Crystals of space group Cmcm and their calculated minimum optical phonon frequency, product of resistivity and mean free path and volume per atom

Below are calculated values of the minimum optical phonon frequency, product of resistivity and mean free path and volume per atom for 11 crystals of space group Cmcm, obtained with PBEsol in VASP.

| crystal | min. optical phonon at Γ (cm⁻¹) | resistivity × mean free path (×10⁻¹⁶ Ω m²) | volume per atom (Å³) |
|---|---|---|---|
| BaSi | 74.92 | 48.7 | 30.461 |
| TiSi2 | 197.02 | 21.2 | 13.914 |
| YSi | 151.07 | 17.0 | 21.062 |
| HfPt | 89.20 | 17.0 | 18.202 |
| ZrNi | 119.58 | 14.2 | 16.157 |
| TiAl2 | 173.07 | 13.7 | 15.826 |
| NiB | 206.23 | 10.8 | 7.845 |
| Al2Ni | 115.30 | 9.9 | 13.118 |
| Rh2W | 140.38 | 9.3 | 14.105 |
| AlNi | 67.32 | 8.7 | 12.237 |
| NiP | 79.80 | 8.0 | 11.808 |

The product of resistivity and mean free path is largest for BaSi (48.7 ×10⁻¹⁶ Ω m²) and smallest for NiP (8.0 ×10⁻¹⁶ Ω m²). On the whole, crystals with a larger volume per atom also tend to have a larger product of resistivity and mean free path, although the trend is not without exceptions. A counterexample is ZrNi, whose volume per atom (16.157 Å³) is larger than that of TiSi2 (13.914 Å³) but whose product of resistivity and mean free path (14.2 ×10⁻¹⁶ Ω m²) is smaller than the value for TiSi2 (21.2 ×10⁻¹⁶ Ω m²).